The table below listed the mean nearest-neighbour distance, effective hole mass and effective electron mass of 12 sheets that contain selenium, all calculated with r2SCAN+D3(BJ) in VASP.

| crystal | form | mean nearest-neighbour distance (Å) | hole mass (mₑ) | electron mass (mₑ) |
|---|---|---|---|---|
| WMoSe3S | single layer | 2.4684 | 0.5 | 0.427 |
| HfSe2 | 2 layers | 2.6639 | 0.2 | 0.376 |
| Pt2Sn2SeS7 | 2 layers | 2.4523 | 1.2 | 0.781 |
| ZrSeS | 5 layers | 2.6052 | 0.2 | 0.487 |
| AgSbP2Se6 | single layer | 2.3259 | 1.0 | 0.528 |
| WTeSe | single layer | 2.6028 | 0.5 | 0.358 |
| WSeS | 4 layers | 2.4499 | 0.7 | 0.564 |
| GeSn2Se6 | single layer | 2.6287 | 0.4 | 0.328 |
| Hf2Sn2Se5S3 | 2 layers | 2.6076 | 0.4 | 0.631 |
| AlSe | 4 layers | 2.4486 | 0.8 | 0.389 |
| Ga2In2Se3S | 2 layers | 2.5086 | 3.0 | 0.170 |
| WMo2Se3S3 | 2 layers | 2.4380 | 1.2 | 0.459 |

On the whole, the mean nearest-neighbour distance was smaller where the effective hole mass was larger. This did not hold for Ga2In2Se3S and AlSe. Although the effective hole mass was larger for Ga2In2Se3S (3.0 mₑ) than for AlSe (0.8 mₑ), the mean nearest-neighbour distance of Ga2In2Se3S (2.5086 Å) was larger than that of AlSe (2.4486 Å). The comparison of GeSn2Se6 and ZrSeS gave a further exception. For GeSn2Se6 the effective hole mass came out larger, at 0.4 mₑ against 0.2 mₑ, and the mean nearest-neighbour distance came out larger, at 2.6287 Å against 2.6052 Å.